Films with (100) faces compared by minimum direct gap, ionisation energy and electron affinity

For 14 films with (100) faces the table gives minimum direct gap, ionisation energy and electron affinity. The numbers were calculated with PBE, run in CP2K. We used structures already relaxed with PBEsol and did not relax them again.

| crystal | crystal structure | film | minimum direct gap (eV) | ionisation energy (eV) | electron affinity (eV) |
|---|---|---|---|---|---|
| TiSiO4(100) | Pmn2_1 | 4.2 Å | 0.49 | 6.607 | 6.154 |
| Al2In3P5(100) | I-4m2 | 6.1 Å | 0.75 | 5.273 | 4.885 |
| YAgTe2(100) | P-42_1m | 10.4 Å | 0.58 | 5.116 | 4.539 |
| Hg5TeSe2S2(100) | Imm2 | 6.5 Å | 0.53 | 5.064 | 4.530 |
| Ag2S(100) | Cmcm | 9.3 Å | 1.62 | 5.648 | 4.219 |
| AlInO3(100) | C2/m | 6.3 Å | 2.71 | 6.786 | 4.141 |
| Pb5TeSe4(100) | C2/m | 6.3 Å | 0.61 | 4.502 | 3.975 |
| SiGeN2O(100) | P2_1 | 19.2 Å | 3.20 | 6.948 | 3.847 |
| CsTlP2S6(100) | Imm2 | 7.1 Å | 1.71 | 5.447 | 3.736 |
| SiGe4Sn(100) | Imm2 | 8.2 Å, H-capped | 0.77 | 4.458 | 3.691 |
| TaBiTe4(100) | Pmn2_1 | 3.9 Å | 1.93 | 5.440 | 3.625 |
| Si3Ge(100) | C2/m | 6.3 Å, H-capped | 1.55 | 4.871 | 3.380 |
| SiGe(100) | I-4m2 | 3.9 Å, H-capped | 2.09 | 5.006 | 2.913 |
| ZrHfO4(100) | Pmmn | 7.2 Å | 3.69 | 6.059 | 2.430 |

ZrHfO4(100) has the largest minimum direct gap in the table, 3.69 eV, while TiSiO4(100) has the smallest, 0.49 eV. A larger electron affinity usually comes with a smaller minimum direct gap here, with some exceptions. Compare AlInO3(100) and Si3Ge(100). The electron affinity of AlInO3(100) is larger (4.141 eV against 3.380 eV), but its minimum direct gap is larger (2.71 eV against 1.55 eV). The mean minimum direct gap is 2.52 eV for the 4 crystals that contain oxygen and 1.21 eV for all the others.